# Crystals of three elements, density of states near the Fermi level and formation energy

Table of density of states near the Fermi level and formation energy for 13 crystals of three elements. The calculations were done in GPAW with r2SCAN.

```
crystal,DOS within 0.2 eV of the Fermi level (states/eV per atom),formation energy (eV/atom)
TiNb2Ru3 (P4/mmm),0.93,-0.4389
TaNbP2 (Pmmn),0.57,-0.6459
Ir4SiGe3 (Pm),0.49,-0.4375
TaNbO4 (Cmmm),0.46,-2.7893
TaNb2N3 (P-3m1),0.43,-1.0692
AlNiCu (I4mm),0.43,-0.3437
AgAuSn8 (C222),0.43,0.0928
WMoN2 (Pmma),0.42,-0.3733
HfMo3N4 (P-3m1),0.36,-0.6959
Al6Cu2Ir (P2/m),0.31,-0.2876
GaCu6Sb (Pmm2),0.26,-0.0004
TaNbN2 (Cm),0.25,-0.9190
Ta2Nb4C3 (Cm),0.24,-0.6663
```

We see no clear connection between density of states near the Fermi level and formation energy for these crystals.